### Crystals that contain tin: minimum direct gaps

Here are the calculated minimum direct gaps of 18 crystals that contain tin. Method: HSE06, run in the unnamed code. The relaxed structures come from r2SCAN. The mean atomic mass was not computed. It is taken from each formula.

```
crystal       structure  mean atomic mass (u)  minimum direct gap (eV)
GeSn4Te5           R-3m                 118.5                    0.243
BeAu2SnS4           I-4                  81.2                    0.944
HfSn3O8            C2/m                  55.2                    3.771
BeSnSb2           I-42d                  92.8                    0.820
Cu2ZnSnS4         P-42c                  54.9                    1.292
Ti2SnPbO6        P4/mmm                  51.8                    2.295
CsSnP            P4/nmm                  94.2                    1.534
Cs2Sn2Br3Cl3       Pmm2                  84.9                    1.382
Sr6SnO8           Fm-3m                  51.5                    4.047
Ge3SnO8            Pmmm                  38.7                    3.129
SrTi2SnO6          Amm2                  39.8                    3.092
GaAgSnS4            I-4                  60.6                    2.600
In2Sn3O6         I4/mmm                  62.0                    0.902
Lu2SnTe           I-42d                 149.1                    0.815
Ge3SnO8            Immm                  38.7                    3.278
Ba2TiSnO6         Fm-3m                  53.7                    4.536
Si3Ge4Sn            R3m                  61.7                    0.452
Be2SiSnP4           I-4                  36.1                    1.910
```

In minimum direct gap, GeSn4Te5 sits at the bottom with 0.243 eV. Ba2TiSnO6 sits at the top with 4.536 eV. Where the minimum direct gap is larger, the mean atomic mass is usually lower. Compare HfSn3O8 and Be2SiSnP4. HfSn3O8 has a larger minimum direct gap (3.771 eV, against 1.910 eV for Be2SiSnP4), but a higher mean atomic mass (55.2 u, against 36.1 u). Compare BeSnSb2 and Lu2SnTe. Their minimum direct gap is almost the same, 0.820 eV and 0.815 eV, but the mean atomic mass differs: 92.8 u against 149.1 u.